Density and volume per atom of 8 crystals that contain germanium, from PBEsol calculations in VASP.

\begin{tabular}{lrrr}
\hline
crystal & structure & density (g/cm³) & volume per atom (Å³) \\
\hline
TiAgGe & I4/mmm & 7.74 & 16.3 \\
Zr5Ge3 & P6\_3/mcm & 7.25 & 19.3 \\
SrEuGe4 & I-4m2 & 6.19 & 23.7 \\
GeSnSe2 & P4/mmm & 6.03 & 24.0 \\
SiGeSn2Se8 & Cmm2 & 5.42 & 24.7 \\
Si3Ge4Sn & Pmm2 & 4.49 & 22.8 \\
Al3GaGeSb2Te & Cm & 4.43 & 27.9 \\
MgGeAs2 & Pna2\_1 & 4.15 & 24.7 \\
\hline
\end{tabular}

Where volume per atom is larger, density is mostly lower. GeSnSe2 and Si3Ge4Sn go against this. GeSnSe2 has the larger volume per atom (24.0 Å³ against 22.8 Å³) but a higher density (6.03 g/cm³ against 4.49 g/cm³).

Although its volume per atom is larger, GeSnSe2 has the higher density of the two. Its mean atomic mass, 87.32 u compared with 61.69 u for Si3Ge4Sn, more than makes up for the extra volume. The highest density belongs to TiAgGe at 7.74 g/cm³, the lowest density to MgGeAs2 at 4.15 g/cm³.